Each row is one of 15 crystals with the rock-salt structure, with its calculated Debye temperature and lattice parameter a. The method was PET-OMAD-S, and the program was UPET 0.3.1.

| crystal | elastic Debye temperature (K) | a (Å) |
|---|---|---|
| NaI | 157 | 6.4094 |
| BaSe | 203 | 6.5614 |
| PbS | 204 | 5.9051 |
| LiI | 208 | 5.8985 |
| SnSe | 213 | 5.9464 |
| TaGe | 261 | 5.1953 |
| SiSn | 270 | 5.5746 |
| SnP | 325 | 5.5107 |
| YAs | 339 | 5.7493 |
| TaN | 479 | 4.3744 |
| SnC | 510 | 4.7421 |
| ScP | 523 | 5.2461 |
| AlP | 523 | 5.0271 |
| NbN | 676 | 4.3793 |
| VN | 800 | 4.0708 |

- Where the lattice parameter a is larger, the Debye temperature is mostly lower.
- Exceptions exist. Take YAs: its lattice parameter a, 5.7493 Å, is larger than that of TaGe, 5.1953 Å. Yet its Debye temperature, 339 K, is higher than that of TaGe, 261 K.
- TaGe and ScP have nearly the same lattice parameter a, 5.1953 Å and 5.2461 Å. Their Debye temperature differs clearly, 261 K against 523 K.
- At the top for Debye temperature stands VN, with 800 K. At the bottom stands NaI, with 157 K.
- Going down a group gives VN 800 K, NbN 676 K, TaN 479 K. The Debye temperature goes down every time.